Below are work function and density of states near the Fermi level of 12 films that contain zirconium. None of the values is measured. They were computed in CP2K 2026.2 with PBEsol. All crystal structures come from an earlier relaxation with PBE.

```
crystal          crystal structure                     film  work function (eV)  DOS within 0.2 eV of the Fermi level (states/eV per atom)
ZrTiSi2Ge2(110)               F222                    8.8 Å                 4.1                                                      0.614
ZrHf4N5(010)                  Immm                    9.1 Å                 2.2                                                      0.397
ScZrHf2Si4(100)                  –  11 Å, Sc at the surface                 3.7                                                      0.451
Zr2HfN3(100)                  C2/m                   13.7 Å                 2.5                                                      0.338
ZrIr3(111)              Cu3Au type                    4.6 Å                 4.7                                                      0.744
Zr2NbMoC4(010)                C2/m                    8.0 Å                 3.6                                                      0.388
ZrVSi(100)                  P4/nmm                   11.1 Å                 4.0                                                      0.744
ZrHfNiP(010)                P2_1/m                    3.6 Å                 3.7                                                      1.131
Zr3Ti2N5(100)                 C2/m                    3.5 Å                 3.3                                                      0.656
Zr2Ta5B7(110)                    –  11 Å, Zr at the surface                 3.6                                                      0.451
ZrGa3(100)                  I4/mmm                    7.8 Å                 4.3                                                      0.674
Zr2TiC3(001)                  Immm                    4.9 Å                 3.4                                                      0.443
```

The largest work function belongs to ZrIr3(111), at 4.7 eV. The smallest belongs to ZrHf4N5(010), at 2.2 eV. Sorting by work function roughly sorts by density of states near the Fermi level too. The crystals with a larger work function mostly show a higher density of states near the Fermi level. Not every pair fits. For ZrGa3(100), the work function is 4.3 eV, larger than the 3.7 eV of ZrHfNiP(010). Its density of states near the Fermi level of 0.674 states/eV per atom is lower than the 1.131 states/eV per atom of ZrHfNiP(010).